The following values of minimum direct gaps were calculated for 7 crystals that contain tin with HSEsol, using the unnamed code. The calculations used structures previously relaxed with rVV10. The mean atomic mass in the table is taken from the chemical formula, not from the calculations. These calculations do not establish whether all of the crystals can be made. Some of them exist only on paper.

```
crystal	structure	mean atomic mass (u)	minimum direct gap (eV)
Sr2TiSnO6	P4/mmm	43.78	3.736
ZnSnO2	P4/nmm	54.02	2.167
SnS2	CdI2 type	60.94	2.091
CdSnO2	P4/nmm	65.78	1.935
BeSnS2	P-6m2	47.96	1.927
PtSn2Se3S3	Cm	85.07	1.562
Sn4TeSeS2	Pm	93.19	1.148
```

Crystals with a larger minimum direct gap tend to have a lower mean atomic mass. SnS2 and BeSnS2 run against this tendency: SnS2 has the larger minimum direct gap (2.091 eV against 1.927 eV), yet its mean atomic mass is higher (60.94 u against 47.96 u).